**Results for crystals that contain indium: elastic constant C11 and Drude plasma energy**

Below are 9 crystals that contain indium. For each, the elastic constant C11 and Drude plasma energy were calculated. The calculations used PBEsol in VASP 6.6.1.

```
crystal  structure  C11 (GPa)  Drude plasma energy (eV)
Li3In2        R-3m      84.42                     5.434
In2CuAg      P-6m2      87.25                     7.963
In4Pt        Im-3m     105.61                     7.581
InAg2Au       P3m1     133.85                     6.978
InPd2Sb      P-6m2     140.96                     6.524
LuInCu2    Heusler     143.47                     5.280
Ti2In       I4/mmm     211.22                     3.993
InPd5        P-62m     266.85                     4.637
Ti3InC       Pm-3m     319.88                     2.828
```

- Crystals with a higher Drude plasma energy mostly have a lower elastic constant C11.
- Check In4Pt and Li3In2 for yourself. In4Pt has the higher Drude plasma energy (7.581 eV, against 5.434 eV for Li3In2), yet its elastic constant C11 (105.61 GPa) is higher than that of Li3In2 (84.42 GPa).
- Ti3InC has the highest elastic constant C11 in the table, at 319.88 GPa. Li3In2 has the lowest, at 84.42 GPa.